Computed Poisson's ratios for crystals that contain nickel

I calculated the Poisson's ratios of 9 crystals that contain nickel with MACE-MPA-0, running MACE, and set out the values in the table below. The mean atomic mass is derived from the formula of each crystal and not from the calculations.

```
crystal,structure,Poisson's ratio,mean atomic mass (u)
CoNiPd2,Cm,0.328,82.62
ZrCoNiSi2,I-4m2,0.271,53.00
NiPt2IrSi4,Pm,0.312,94.18
VCrNi8,P4/m,0.303,57.25
MnFeNiPt,P4mm,0.303,91.14
FeNi6Sn,P4/mmm,0.298,65.84
CrNi3,Pmmn,0.285,57.02
Ni5PdGe3,Amm2,0.366,68.64
CoNi2Cu2,I4/mmm,0.306,60.68
```

I find that mean atomic mass and Poisson's ratio tend to rise together: where the mean atomic mass is higher, the Poisson's ratio is usually higher as well. A counterexample: NiPt2IrSi4 (mean atomic mass 94.18 u, Poisson's ratio 0.312) and Ni5PdGe3 (mean atomic mass 68.64 u, Poisson's ratio 0.366). The mean atomic mass of NiPt2IrSi4 is higher, yet its Poisson's ratio is lower. The highest Poisson's ratio in the table belongs to Ni5PdGe3 and the lowest to ZrCoNiSi2.